**Computed surface energy and density of states near the Fermi level of films that contain barium**

The table lists the surface energy and density of states near the Fermi level of 12 films that contain barium, calculated with PBEsol in Quantum ESPRESSO 7.5.

```
crystal,crystal structure,film,surface energy (J/m²),DOS within 0.2 eV of the Fermi level (states/eV per atom)
Ba3NaN(11-20),P6_3/mmc,8.3 Å,0.29,1.02
Ba3Sr(110),Fm-3m,10.3 Å,0.37,1.34
Ba2Mg(101),I4/mcm,5.6 Å,0.37,1.76
Ba4Sr(100),I4/m,10.8 Å,0.40,1.36
BaHgPb(001),C2/m,18.3 Å,0.48,0.40
BaHg(110),CsCl type,11.6 Å,0.49,0.85
BaGe5(110),Imma,4.2 Å,0.49,0.29
BaGe2(110),I4_1/amd,5.0 Å,0.54,0.27
BaAl2In2(010),Imm2,4.7 Å,0.77,0.83
BaSrSi4(100),I-4m2,9.0 Å,0.84,0.39
BaAl4(100),I4/mmm,9.1 Å,0.91,0.49
Ba2CuO3(100),Immm,7.6 Å,0.98,0.22
```

Across the table, Ba2CuO3(100) is at the top end of the surface energy range with 0.98 J/m², and Ba3NaN(11-20) is at the bottom end with 0.29 J/m². Ranked by density of states near the Fermi level, the crystals largely fall in the reverse order in surface energy, but the match is not exact. Compare BaAl4(100) and BaGe5(110): the density of states near the Fermi level is 0.49 states/eV per atom for BaAl4(100) and 0.29 states/eV per atom for BaGe5(110), so BaAl4(100) has the higher density of states near the Fermi level. Its surface energy is nevertheless higher, at 0.91 J/m² against 0.49 J/m².